# Point defects in crystals that contain magnesium and their calculated distance to the site's neighbours, change in volume per atom and maximum gap near the Fermi level

Calculated values of distance to the site's neighbours, change in volume per atom and maximum gap near the Fermi level are given below for 18 point defects in crystals that contain magnesium. All were obtained with PBEsol using VASP.

```
crystal     crystal structure                      defect  mean distance to neighbours (Å)  change in volume (%)  max. gap near the Fermi level (eV)
MgCdS2O8                 Amm2                     6.25% N                            1.578                 -1.70                                2.72
Ba2MgB2O6                R-3m                    12.5% Si                            1.624                  1.35                                2.12
Mg3CdF8                  C2/m                     6.25% O                            2.075                  0.47                                3.45
MgZnAl4O8               F-43m  In-doped, cell of 28 atoms                            2.129                  4.10                                3.54
MgZn2HgS4                P3m1                       25% N                            2.142                -11.87                                0.93
Mg3H3N                  Pm-3m  Cd-doped, cell of 28 atoms                            2.178                  2.19                                2.31
Mg3ZnF8                  C2/m                    16.7% Na                            2.189                  2.82                                5.90
MgZnSnO4                 Imma  Bi-doped, cell of 28 atoms                            2.223                  2.36                                0.96
SrMg2N2                  P4mm                    12.5% Cu                            2.260                 -1.32                                0.66
MgO                      R-3m                     12.5% F                            2.373                 12.58                                1.19
Mg3BN3               P6_3/mmc  Pb-doped, cell of 42 atoms                            2.496                  2.71                                1.13
MgZn2Te3                 P3m1  Se-doped, cell of 24 atoms                            2.510                 -1.70                                1.17
Mg2VBr6                 P-31m                    5.56% Se                            2.522                 -0.63                                0.59
MgPbSeS                   R3m  Au-doped, cell of 28 atoms                            2.700                  0.37                                0.79
Mg3As2                  P-3m1  Si-doped, cell of 30 atoms                            2.717                  0.06                                0.64
MgZnTe2                   R3m  Li-doped, cell of 28 atoms                            2.732                  0.24                                1.57
SrMg2Sb2                P-3m1  Al-doped, cell of 30 atoms                            2.780                 -0.57                                0.70
NaLaMg4Bi4               P2/m                    12.5% Te                            3.140                 -0.45                                0.45
```

Among the crystals listed, NaLaMg4Bi4 with 12.5% Te has the largest distance to the site's neighbours, at 3.140 Å, and MgCdS2O8 with 6.25% N the smallest, at 1.578 Å. Where the distance to the site's neighbours is larger, the maximum gap near the Fermi level is, as a rule, smaller. An exception is formed by Li-doped MgZnTe2 and SrMg2N2 with 12.5% Cu: the distance to the site's neighbours of Li-doped MgZnTe2 (2.732 Å) is larger than that of SrMg2N2 with 12.5% Cu (2.260 Å), yet its maximum gap near the Fermi level (1.57 eV) is larger than that of SrMg2N2 with 12.5% Cu (0.66 eV). Averaged over the 5 crystals that contain oxygen, the distance to the site's neighbours is 1.985 Å. For the other crystals the average is 2.495 Å.